### Density of states near the Fermi level, work function and mean nearest-neighbour distance of films that contain titanium

The values in the following table, the density of states near the Fermi level, work function and mean nearest-neighbour distance of 17 films that contain titanium, were obtained from PBEsol calculations in GPAW.

| crystal | crystal structure | film | DOS within 0.2 eV of the Fermi level (states/eV per atom) | work function (eV) | mean nearest-neighbour distance (Å) |
|---|---|---|---|---|---|
| Ti3Si2C(100) | – | 10 Å, C at the surface | 0.515 | 3.04 | 2.23 |
| TiTa3Nb2(100) | – | 10 Å, Ti at the surface | 0.965 | 3.55 | 2.76 |
| TiNiSi2(001) | Pmmn | 14.5 Å | 0.596 | 3.62 | 2.36 |
| ZrTi2Si6(100) | – | 7 Å, Zr at the surface | 0.651 | 3.63 | 2.49 |
| YTiGe(100) | P4/nmm | 6.0 Å | 1.468 | 3.65 | 2.73 |
| Ti2SiGe(11-20) | P-6m2 | 5.2 Å | 0.918 | 3.88 | 2.51 |
| Ti2Ga(10-10) | P6_3/mmc | 15.5 Å | 1.421 | 3.92 | 2.60 |
| TiSi(100) | – | 7 Å, Ti at the surface | 0.682 | 3.95 | 2.62 |
| TiGe2(100) | Fddd | 3.8 Å | 0.674 | 4.06 | 2.52 |
| TiNbSi2Ge2(110) | F222 | 8.5 Å | 0.601 | 4.19 | 2.54 |
| ZrTiSi4(001) | C2/m | 7.2 Å | 0.401 | 4.27 | 2.48 |
| TiTaSi4(110) | F222 | 6.2 Å | 0.664 | 4.28 | 2.45 |
| TiGa3(100) | – | 8 Å, Ga at the surface | 0.725 | 4.43 | 2.67 |
| TiW4(110) | C2/m | 8.4 Å | 0.838 | 4.46 | 2.58 |
| Ti2VSi3(010) | Amm2 | 7.5 Å | 0.725 | 4.48 | 2.50 |
| TiNiSi4(11-20) | R-3m | 7.3 Å | 0.481 | 4.58 | 2.33 |
| YTi2S4I(101) | P4/mmm | 4.1 Å | 0.821 | 4.62 | 2.40 |

On the whole, the mean nearest-neighbour distance is larger where the density of states near the Fermi level is higher, although the rule is not strict. Not every pair fits, however. Compared with TiNbSi2Ge2(110), YTi2S4I(101) has the higher density of states near the Fermi level, 0.821 states/eV per atom against 0.601 states/eV per atom, and still its mean nearest-neighbour distance of 2.40 Å is smaller than the 2.54 Å of TiNbSi2Ge2(110).

Ti2SiGe(11-20) and TiSi(100) likewise break the trend: Ti2SiGe(11-20) has the higher density of states near the Fermi level (0.918 states/eV per atom against 0.682 states/eV per atom), yet its mean nearest-neighbour distance of 2.51 Å is smaller than the 2.62 Å found for TiSi(100). The mean nearest-neighbour distance ranges from 2.23 Å for Ti3Si2C(100) up to 2.76 Å for TiTa3Nb2(100).